Table of formation energy, effective electron mass, volume per atom and effective hole mass for crystals of four elements

PBE calculations in the unnamed plane-wave code gave the formation energy, effective electron mass, volume per atom and effective hole mass listed here for 11 crystals of four elements.

```
crystal,structure,formation energy (eV/atom),electron mass (mₑ),volume per atom (Å³),hole mass (mₑ)
Mg2TiSiO6,R3,-2.7890,2.113,9.8,1.7
Mg2TiGeO6,R3,-2.5016,1.354,10.3,1.6
TiZnNiO4,Imma,-1.8969,1.024,10.8,1.4
Mg2ZrSnS6,R3,-1.0966,0.383,21.6,1.1
Y2Sc3GaN6,C2/m,-1.4234,0.289,12.4,0.4
Cs2Sn2I3Cl3,P-4m2,-1.2343,0.241,43.6,0.1
MgZnSn2O6,R3,-1.7694,0.230,11.8,2.2
MgAg2SiS4,Pmn2_1,-0.6625,0.228,22.1,1.1
ZnCdGe2O6,R3,-1.4590,0.220,11.8,2.3
Pb4Te2SeS,C2,-0.4555,0.180,32.5,0.2
ZnBe3Hg2Te6,P3m1,-0.2205,0.086,28.2,0.2
```

The effective hole mass ranged from 0.1 mₑ for Cs2Sn2I3Cl3 to 2.3 mₑ for ZnCdGe2O6. In most pairs of crystals, the one with the larger effective hole mass had the smaller volume per atom. Against this tendency, ZnCdGe2O6 had a larger effective hole mass than Mg2TiGeO6 (2.3 mₑ and 1.6 mₑ) but a larger volume per atom (11.8 Å³ and 10.3 Å³). Crystals that contain oxygen, 5 in all, averaged 1.8 mₑ in effective hole mass, against 0.5 mₑ for the remaining ones.